### Values of maximum shift of a host atom, maximum gap near the Fermi level and defect formation energy in point defects in crystals that contain molybdenum

The table below lists the maximum shift of a host atom, maximum gap near the Fermi level and defect formation energy of 12 point defects in crystals that contain molybdenum, all calculated with rev-vdW-DF2 in VASP.

```json
[
  {"crystal": "WMoTeS3", "crystal structure": "P3m1", "defect": "S-on-Te antisite, cell of 24 atoms", "max. shift of a host atom (Å)": 0.0, "max. gap near the Fermi level (eV)": 0.638, "defect formation energy (eV)": -1.65},
  {"crystal": "WMoTe3S", "crystal structure": "P3m1", "defect": "Mo-on-W antisite, cell of 24 atoms", "max. shift of a host atom (Å)": 0.0, "max. gap near the Fermi level (eV)": 0.413, "defect formation energy (eV)": -0.47},
  {"crystal": "WMoTe3Se", "crystal structure": "P3m1", "defect": "Li interstitial, cell of 25 atoms", "max. shift of a host atom (Å)": 0.1, "max. gap near the Fermi level (eV)": 0.680, "defect formation energy (eV)": -0.36},
  {"crystal": "WMoO6", "crystal structure": "Pm", "defect": "Mo-on-W antisite, cell of 32 atoms", "max. shift of a host atom (Å)": 0.0, "max. gap near the Fermi level (eV)": 1.370, "defect formation energy (eV)": 0.57},
  {"crystal": "Mo4Te3SeS4", "crystal structure": "Cm", "defect": "Te-on-S antisite (site 2 of 4), cell of 24 atoms", "max. shift of a host atom (Å)": 0.2, "max. gap near the Fermi level (eV)": 0.630, "defect formation energy (eV)": 1.13},
  {"crystal": "MoSeS", "crystal structure": "P-3m1", "defect": "S interstitial, cell of 37 atoms", "max. shift of a host atom (Å)": 1.5, "max. gap near the Fermi level (eV)": 0.391, "defect formation energy (eV)": 1.18},
  {"crystal": "WMoS4", "crystal structure": "P-6m2", "defect": "Cu interstitial, cell of 25 atoms", "max. shift of a host atom (Å)": 0.2, "max. gap near the Fermi level (eV)": 0.607, "defect formation energy (eV)": 1.51},
  {"crystal": "Mo2Se3S", "crystal structure": "P3m1", "defect": "S interstitial, cell of 25 atoms", "max. shift of a host atom (Å)": 1.5, "max. gap near the Fermi level (eV)": 0.399, "defect formation energy (eV)": 2.14},
  {"crystal": "WMoSe2S2", "crystal structure": "P-6m2", "defect": "Se vacancy, cell of 23 atoms", "max. shift of a host atom (Å)": 0.1, "max. gap near the Fermi level (eV)": 0.366, "defect formation energy (eV)": 2.72},
  {"crystal": "WMoSe4", "crystal structure": "P-6m2", "defect": "Se vacancy (next to 3 Mo), cell of 23 atoms", "max. shift of a host atom (Å)": 0.1, "max. gap near the Fermi level (eV)": 0.239, "defect formation energy (eV)": 3.04},
  {"crystal": "TaReMo2S8", "crystal structure": "Pmm2", "defect": "S vacancy (site 2 of 4), cell of 23 atoms", "max. shift of a host atom (Å)": 0.0, "max. gap near the Fermi level (eV)": 0.464, "defect formation energy (eV)": 3.26},
  {"crystal": "WMoTe2Se2", "crystal structure": "P-6m2", "defect": "Mo-on-Te antisite, cell of 24 atoms", "max. shift of a host atom (Å)": 0.1, "max. gap near the Fermi level (eV)": 0.205, "defect formation energy (eV)": 3.90}
]
```

The defect formation energy and the maximum gap near the Fermi level mostly move in opposite directions here, with a higher defect formation energy usually meaning a smaller maximum gap near the Fermi level. An example that does not fit is the Te-on-S antisite in Mo4Te3SeS4, whose defect formation energy of 1.13 eV is higher than the -0.47 eV of the Mo-on-W antisite in WMoTe3S, while its maximum gap near the Fermi level, at 0.630 eV, is larger than the 0.413 eV of the Mo-on-W antisite in WMoTe3S. Of the crystals in the table, the Mo-on-W antisite in WMoO6 has the largest maximum gap near the Fermi level (1.370 eV) and the Mo-on-Te antisite in WMoTe2Se2 the smallest maximum gap near the Fermi level (0.205 eV).

These are neutral defects, with energies given for exchange of atoms with the pure elements.